# Crystals of space group Pmm2 that contain lead: calculated density and mean nearest-neighbour distance

I calculated the density and mean nearest-neighbour distance of 11 crystals of space group Pmm2 that contain lead with PET-OMAD-S in UPET and list the results in the table below. The mean atomic mass is taken from the formula of each crystal and does not come from the computations.

```
crystal     mean atomic mass (u)  density (g/cm³)  mean nearest-neighbour distance (Å)
MgZr2PbS6                   60.6              3.7                                 2.43
Ba2TiPbO6                   62.6              7.2                                 2.14
HfSnPb2O6                   80.8              9.7                                 2.13
GaCu6Pb                     82.3             10.2                                 2.54
SiGe2Pb                     95.1              6.1                                 2.51
Cs2CdPbBr6                 106.5              4.8                                 2.99
GePbTeS                    109.9              6.8                                 2.81
SnPbSe2                    121.0              7.3                                 2.96
SiGePb2                    128.8              7.0                                 2.58
Pb4Se3S                    137.2              8.2                                 2.99
GeSnPb2                    151.4              7.2                                 2.76
```

In terms of density, GaCu6Pb (10.2 g/cm³) and MgZr2PbS6 (3.7 g/cm³) mark the two ends of the set. In these data, knowing the mean atomic mass of a crystal says little about its density.